The density, mean nearest-neighbour distance and elastic constant C44 of 7 crystals of two elements were computed with PBE+D3(BJ) in VASP. The table collects the results. The mean atomic mass needs no calculation. It follows from the formula.

| crystal | structure | density (g/cm³) | mean nearest-neighbour distance (Å) | mean atomic mass (u) | C44 (GPa) |
|---|---|---|---|---|---|
| SnO2 | P4_2/mnm | 6.72 | 2.078 | 50 | 87.08 |
| LuH2 | fluorite | 9.58 | 2.152 | 59 | 81.69 |
| SiO2 | P3_221 | 2.63 | 1.623 | 20 | 56.52 |
| AlSb | wurtzite | 4.23 | 2.663 | 74 | 22.56 |
| PbO | P4/nmm | 9.16 | 2.342 | 112 | 16.97 |
| TaS2 | R3m | 7.35 | 2.465 | 82 | 14.32 |
| InSe | R3m | 5.49 | 2.662 | 97 | 10.37 |

There is a tendency for the mean atomic mass to decrease as the elastic constant C44 increases. An exception is SnO2. Its elastic constant C44 is higher than that of SiO2 (87.08 GPa against 56.52 GPa), but its mean atomic mass is higher: 50 u against 20 u.